**Crystals that contain tellurium: computed formation energy, band gap and mean nearest-neighbour distance**

We calculate the formation energy, band gap and mean nearest-neighbour distance of 11 crystals that contain tellurium with PBE, using VASP 6.6.1, and collect the results in the table below.

```
crystal	structure	formation energy (eV/atom)	band gap (eV)	mean nearest-neighbour distance (Å)
Zn2BeCdTe2Se2	Cmm2	-0.51	1.12	2.4571
Ge3SnTe2SeS	Pm	-0.19	0.60	2.6919
NbSnTe2Se2	P2/m	-0.39	0.00	2.7015
MgCdHg2Te3S	Amm2	-0.42	0.00	2.7048
Cd6Te4SeS	Cm	-0.49	0.28	2.7235
ZnCd3Te4	P-43m	-0.45	0.65	2.7626
GeSnSb4Te8	P1	-0.07	0.15	2.8671
Cd2SnTeSe2	P3m1	-0.40	0.00	2.9382
Sn2Pb3Te3Se2	I4mm	-0.40	0.26	3.0330
LiSbTe2	R-3m	-0.45	0.71	3.0479
K5AgTe3	P-62m	-0.80	1.17	3.1773
```

The 5 crystals that contain tin have a mean band gap of 0.20 eV, and the others have one of 0.66 eV. In most cases a larger band gap comes with a lower formation energy. A comparison of Ge3SnTe2SeS and MgCdHg2Te3S runs against this tendency. Ge3SnTe2SeS has the larger band gap of the two (0.60 eV against 0.00 eV), while its formation energy (-0.19 eV/atom) is higher than that of MgCdHg2Te3S (-0.42 eV/atom).

Band gaps calculated with PBE are usually smaller than measured gaps.